### Density, transverse speed of sound, band gap and volume per atom of crystals that contain silicon, computed values

All density, transverse speed of sound, band gap and volume per atom values for the 13 crystals that contain silicon below were calculated in GPAW 26.7.0 at the PBEsol level.

| crystal | structure | density (g/cm³) | transverse speed of sound (km/s) | band gap (eV) | volume per atom (Å³) |
|---|---|---|---|---|---|
| TiSiO4 | Cmmm | 4.22 | 5.92 | 1.1 | 9.2 |
| Si3GeC2 | Cc | 3.77 | 5.52 | 0.0 | 13.3 |
| NbWSi2Ge2 | Cmmm | 9.04 | 4.14 | 0.0 | 14.6 |
| TiCrSi2 | Imm2 | 4.92 | 4.12 | 0.0 | 13.2 |
| Ni3Si | Cu3Au type | 8.14 | 3.81 | 0.0 | 10.4 |
| Ti3Nb3SiGe2 | P-62m | 6.92 | 3.59 | 0.0 | 15.9 |
| Si7Ge8Sn | P-4m2 | 4.19 | 3.53 | 0.2 | 22.2 |
| Be2SiGeAs4 | I-4 | 4.50 | 3.50 | 0.5 | 19.3 |
| Si6SnPb | R3m | 4.35 | 3.02 | 0.0 | 23.6 |
| Mg8SiSn3 | Pm-3m | 3.30 | 3.00 | 0.0 | 24.3 |
| SiGePb | C2/m | 6.36 | 2.13 | 0.0 | 26.8 |
| SiSe2 | I-42d | 4.06 | 1.95 | 2.2 | 25.4 |
| SiGeSn2Se4S4 | C2 | 4.05 | 1.60 | 1.6 | 26.7 |

There is a general tendency for the volume per atom to be smaller in crystals whose transverse speed of sound is higher. The tendency does not hold for every pair. Si3GeC2 has the higher transverse speed of sound (5.52 km/s against 3.81 km/s for Ni3Si), yet its volume per atom of 13.3 Å³ is larger than that of Ni3Si, at 10.4 Å³. Averaged over the 3 entries that contain titanium, the transverse speed of sound is 4.54 km/s, compared with 3.22 km/s for the rest. Band gaps calculated with PBEsol are usually smaller than measured ones. Whether every crystal listed here can be made is not something these calculations reveal, and some are known only as computed structures.